## Crystals of space group P4/mmm that contain oxygen and their elastic constant C11 and elastic constant C33

We have now calculated the elastic constant C11 and elastic constant C33 for 15 crystals of space group P4/mmm that contain oxygen, using PET-OMat-S in UPET, and the results are collected in the table.

| crystal | C11 (GPa) | C33 (GPa) |
|---|---|---|
| La2VCuO6 | 289.0 | 207.30 |
| Sr2VAlO6 | 280.3 | 241.41 |
| RbYCr2O6 | 178.8 | 315.41 |
| Sr2ZrCrO6 | 264.4 | 320.20 |
| Al2SnPbO6 | 213.7 | 280.99 |
| CsYCr2O6 | 171.2 | 280.09 |
| Sr2VPtO6 | 262.1 | 373.47 |
| SrRuNO2 | 221.4 | 481.16 |
| TaFePb2O6 | 309.4 | 237.36 |
| Sr2MnHgO4 | 149.1 | 18.63 |
| KYCr2O6 | 182.6 | 320.27 |
| La2ZnSiO6 | 282.3 | 303.59 |
| YCd4BiO4 | 105.6 | 77.08 |
| Ba2TaRuO6 | 292.4 | 289.57 |
| BaCaMn2O6 | 237.7 | 218.91 |

None of the other crystals reaches the elastic constant C33 of SrRuNO2, which is 481.16 GPa, and none goes below that of Sr2MnHgO4, which is 18.63 GPa. Put side by side, the elastic constant C33 and elastic constant C11 values show no clear pattern. The series KYCr2O6 320.27 GPa, RbYCr2O6 315.41 GPa, CsYCr2O6 280.09 GPa changes one element down a group, and the elastic constant C33 goes down every time.